For this screening we calculated the transverse speed of sound and Young's modulus of 9 crystals that contain oxygen using SevenNet-l3i5 as implemented in SevenNet 0.13.0, and the results are collected in the table.

```
crystal      structure  transverse speed of sound (km/s)  Young's modulus (GPa)
Ba3ZrHf2O9      P4/mmm                              3.58                    236
Mg3ZnO4          Pm-3m                              4.63                    230
ScAl3O6             Cm                              4.82                    209
NbSbO5              Cc                              3.44                    168
Li6BiAsO8           P2                              3.17                    121
PNO         I2_12_12_1                              4.45                    114
LaInAu2O4         C2/m                              1.60                     60
Ba2Sb2O5        P2_1/c                              1.93                     53
HfGeO4           F-43m                              2.28                     50
```

Ba3ZrHf2O9 stands out with the highest Young's modulus in the table (236 GPa), and HfGeO4 has the lowest Young's modulus (50 GPa). The Young's modulus and the transverse speed of sound follow each other fairly well. A higher Young's modulus usually means a higher transverse speed of sound. An exception to this trend shows up with Ba3ZrHf2O9 and ScAl3O6. Although Ba3ZrHf2O9 has the higher Young's modulus of the two (236 GPa against 209 GPa), its transverse speed of sound is lower, at 3.58 km/s against 4.82 km/s.